## Crystals of four elements, with calculated effective hole mass and band gap

For 10 crystals of four elements, the effective hole mass and band gap were calculated with r2SCAN in Quantum ESPRESSO and collected in the table below. Before these calculations, all structures had been relaxed using PBE.

| crystal | structure | hole mass (mₑ) | band gap (eV) |
|---|---|---|---|
| RbKIBr | P4/mmm | 1.381 | 4.519 |
| LiAgI2O6 | P3 | 1.833 | 2.411 |
| Ba2SrTi3O9 | P4mm | 1.251 | 2.325 |
| LaCuSO | P4/nmm | 0.899 | 2.239 |
| MgZn2CdS4 | P3m1 | 0.578 | 2.034 |
| CaMgZnN2 | P2/c | 0.448 | 1.638 |
| TaV2PO10 | Pm | 4.484 | 1.497 |
| SrMgZnN2 | P2/c | 0.411 | 1.410 |
| Cu3AgSO | R3m | 2.957 | 1.222 |
| ScAl2BP4 | P3m1 | 0.491 | 0.993 |

TaV2PO10 showed the largest effective hole mass in the table (4.484 mₑ), while the smallest effective hole mass, 0.411 mₑ, was found for SrMgZnN2. Between the effective hole mass and the band gap, the table revealed no consistent tendency. Divided into the 5 crystals that contain oxygen and the remaining ones, the table gave mean values of effective hole mass of 2.285 mₑ and 0.662 mₑ.